We look at the maximum shift of a host atom and outward shift of the neighbours of 11 point defects in crystals that contain germanium. The numbers are calculated, not measured. The method is PET-OMat-S, and the program is UPET.

| crystal | crystal structure | defect | max. shift of a host atom (Å) | mean outward shift of neighbours (Å) |
|---|---|---|---|---|
| LaMn2Ge2 | I4/mmm | La vacancy, cell of 24 atoms | 0.036 | -0.006 |
| Si9Ge | I-4 | Si-on-Ge antisite, cell of 40 atoms | 0.040 | -0.040 |
| SiGe2Sn | Cm | Ge-on-Si antisite (site 3 of 3), cell of 36 atoms | 0.053 | 0.052 |
| W3MoSi7Ge | Pm | Si vacancy (site 6 of 7), cell of 23 atoms | 0.114 | 0.000 |
| Ge2Sn | P3m1 | Ge-on-Sn antisite (site 2 of 2), cell of 24 atoms | 0.134 | -0.121 |
| Si3Ge3N8 | R3 | N vacancy (next to 1 Ge and 2 Si), cell of 27 atoms | 0.212 | -0.020 |
| Si6Ge5C | P3m1 | Si vacancy (site 3 of 6), cell of 35 atoms | 0.303 | -0.302 |
| GeSnO4 | I-4m2 | O vacancy (next to 1 Ge and 2 Sn), cell of 29 atoms | 0.418 | -0.165 |
| SiGe3 | P-6m2 | Ge vacancy (site 2 of 3), cell of 31 atoms | 0.442 | -0.176 |
| Ge2PBr | – | P-on-Br antisite, sheet, cell of 32 atoms | 0.624 | -0.241 |
| Si5GeSn2 | R3m | Sn vacancy (site 3 of 4), cell of 47 atoms | 0.677 | -0.547 |

A larger maximum shift of a host atom usually means a smaller outward shift of the neighbours in this table. The link is a tendency, not an exact one. One exception is the Ge-on-Si antisite in SiGe2Sn against the La vacancy in LaMn2Ge2. The Ge-on-Si antisite in SiGe2Sn has the larger maximum shift of a host atom (0.053 Å against 0.036 Å). Yet its outward shift of the neighbours is larger: 0.052 Å against -0.006 Å. The outward shift of the neighbours is largest for the Ge-on-Si antisite in SiGe2Sn (0.052 Å). It is smallest for the Sn vacancy in Si5GeSn2 (-0.547 Å).